**Calculated entropy at 298 K, Debye temperature and refractive index for crystals of space group Immm that contain oxygen**

Here we compare 7 crystals of space group Immm that contain oxygen. We calculate their entropy at 298 K, Debye temperature and refractive index with PBEsol, using VASP 6.6.1.

| crystal | entropy at 298 K (J/(K·mol of atoms)) | elastic Debye temperature (K) | long-wavelength refractive index |
|---|---|---|---|
| RbO | 36 | 202.1 | 1.665 |
| Hf3SnO8 | 20 | 488.0 | 2.151 |
| Hf3GeO8 | 19 | 509.0 | 2.180 |
| Hf3SiO8 | 18 | 528.8 | 2.149 |
| SiSn3O8 | 16 | 560.8 | 2.089 |
| SiGe3O8 | 13 | 803.5 | 2.030 |
| Si3GeO8 | 10 | 1016.8 | 1.913 |

The refractive index ranges from 1.665 for RbO to 2.180 for Hf3GeO8. The refractive index does not follow the Debye temperature in any clear way across these crystals. Going down the group in Hf3SiO8 2.149, Hf3GeO8 2.180, Hf3SnO8 2.151, the refractive index does not change in one direction.